### Calculated gap between filled and empty levels and defect formation energy of point defects in crystals that contain sulfur

The table below lists the gap between filled and empty levels and defect formation energy of 18 point defects in crystals that contain sulfur, as calculated with PBE+D3(BJ) in VASP.

| crystal | crystal structure | defect | gap between filled and empty levels (eV) | defect formation energy (eV) |
|---|---|---|---|---|
| W2SeS3 | P3m1 | Se-on-S antisite (site 2 of 3), cell of 24 atoms | 0.823 | 0.604 |
| W3MoS8 | Pmm2 | Mo-on-W antisite (site 1 of 3), cell of 24 atoms | 0.819 | -0.174 |
| Sn3SeS5 | P3m1 | Se-on-S antisite (site 1 of 5), cell of 36 atoms | 0.765 | 0.279 |
| ZrSn4S10 | P-3m1 | S vacancy (site 3 of 5), cell of 44 atoms | 0.671 | 1.695 |
| GaS | P6_3/mmc | S vacancy, +1% biaxial strain in the (0001) plane, cell of 31 atoms | 0.493 | 1.753 |
| SnSeS | P3m1 | Sn vacancy, cell of 26 atoms | 0.361 | 3.188 |
| Ga4Se3S | P3m1 | Se vacancy (site 3 of 3), cell of 31 atoms | 0.349 | 2.775 |
| HfSnSe2S2 | P2/m | S-on-Sn antisite, cell of 24 atoms | 0.297 | 2.283 |
| BiSBr | Pnma | S-on-Br antisite, cell of 24 atoms | 0.288 | 2.134 |
| Mo4Se7S | Pm | Se vacancy (site 2 of 7), cell of 23 atoms | 0.288 | 3.070 |
| Sn2Se3S | P3m1 | Se vacancy (site 2 of 3), cell of 23 atoms | 0.101 | 1.347 |
| ZrHfTi2S8 | P3m1 | Zr-on-Ti antisite (site 2 of 2), cell of 36 atoms | 0.094 | -0.852 |
| Mo2SeS3 | Pmn2_1 | Mo vacancy (next to 3 S and 3 Se), cell of 23 atoms | 0.025 | 5.828 |
| WSeS | P3m1 | W vacancy (site 1 of 4), cell of 35 atoms | 0.000 | 5.327 |
| WMoSe2S2 | Pm | Mo vacancy (next to 2 S and 4 Se), cell of 23 atoms | 0.000 | 5.487 |
| HfPtSe2S2 | Pm | Hf vacancy, cell of 23 atoms | 0.000 | 7.120 |
| Mo4TeSe4S3 | P3m1 | S vacancy (site 1 of 3), cell of 47 atoms | 0.000 | 3.571 |
| HfSeS | P3m1 | S vacancy, +1% biaxial strain in the (0001) plane, cell of 26 atoms | 0.000 | 4.117 |

- A higher defect formation energy is generally accompanied by a smaller gap between filled and empty levels in this table.
- The tendency does not hold in every case. Compare the S vacancy in GaS and the Zr-on-Ti antisite in ZrHfTi2S8: the former has the higher defect formation energy (1.753 eV against -0.852 eV), but its gap between filled and empty levels is larger (0.493 eV against 0.094 eV).
- Consider, too, the Sn vacancy in SnSeS and the Se vacancy in Sn2Se3S. Here the Sn vacancy in SnSeS has the higher defect formation energy, 3.188 eV against 1.347 eV, while its gap between filled and empty levels of 0.361 eV is larger than that of the Se vacancy in Sn2Se3S (0.101 eV).

We treat the defects as neutral and give their energies for the exchange of atoms with the pure elements.